Density and band gap across crystals that contain hydrogen

Here are 9 crystals that contain hydrogen with their density and band gap. The values come from rev-vdW-DF2 calculations run in Quantum ESPRESSO.

| crystal | structure | density (g/cm³) | band gap (eV) |
|---|---|---|---|
| AlH2N | P3m1 | 1.8 | 4.48 |
| HF | Cmc2_1 | 1.9 | 7.77 |
| Si3H | P-3m1 | 1.9 | 0.85 |
| Mg2H2O3 | P-3m1 | 2.7 | 3.87 |
| PdAs6H12O4 | C2/m | 3.1 | 1.21 |
| HI | Cmc2_1 | 3.7 | 3.08 |
| HBr | P6_3/mmc | 3.8 | 0.99 |
| SnPbH8 | Amm2 | 4.6 | 0.00 |
| SrPbH4 | P4/nmm | 5.6 | 0.83 |

Crystals with a higher density mostly have a smaller band gap, though not in every case. Compare HI and Si3H: HI has a density of 3.7 g/cm³ and Si3H one of 1.9 g/cm³, so HI has the higher density. Its band gap is larger, though: 3.08 eV for HI, 0.85 eV for Si3H. The highest density belongs to SrPbH4 (5.6 g/cm³), the lowest to AlH2N (1.8 g/cm³).